I calculated the formation energy and minimum direct gap of 8 crystals that contain tin with PBEsol in Quantum ESPRESSO, and the table below lists the results. Unlike the other columns, the mean atomic mass needs no calculation, since the formula fixes it.

| crystal | formation energy (eV/atom) | minimum direct gap (eV) | mean atomic mass (u) |
|---|---|---|---|
| SnPb4Te5 (R-3m) | -0.36 | 0.44 | 158.6 |
| CdSnSe2 (P-4m2) | -0.29 | 0.59 | 97.3 |
| SnPbBi2O6 (R-3) | -1.28 | 1.64 | 84.0 |
| Ge2SnSe2S (P3m1) | -0.31 | 0.20 | 75.7 |
| Ag2WSnO6 (R-3) | -1.33 | 1.80 | 61.4 |
| HfSiGeSnO8 (P2) | -2.44 | 2.49 | 43.8 |
| Mg4CdSnO6 (P-3m1) | -2.10 | 1.22 | 35.4 |
| SiGe2SnO8 (Imm2) | -1.92 | 1.71 | 35.0 |

I see the formation energy and the mean atomic mass rising together in most cases: a crystal with a higher formation energy usually has a higher mean atomic mass. SiGe2SnO8 does not fit this: its formation energy is higher than that of HfSiGeSnO8 (-1.92 eV/atom against -2.44 eV/atom), yet its mean atomic mass is lower (35.0 u against 43.8 u). The highest formation energy here belongs to CdSnSe2, at -0.29 eV/atom. At the other end is HfSiGeSnO8, with -2.44 eV/atom.

Keep in mind that calculations of this kind do not establish that the crystals can be made. Some exist only on paper.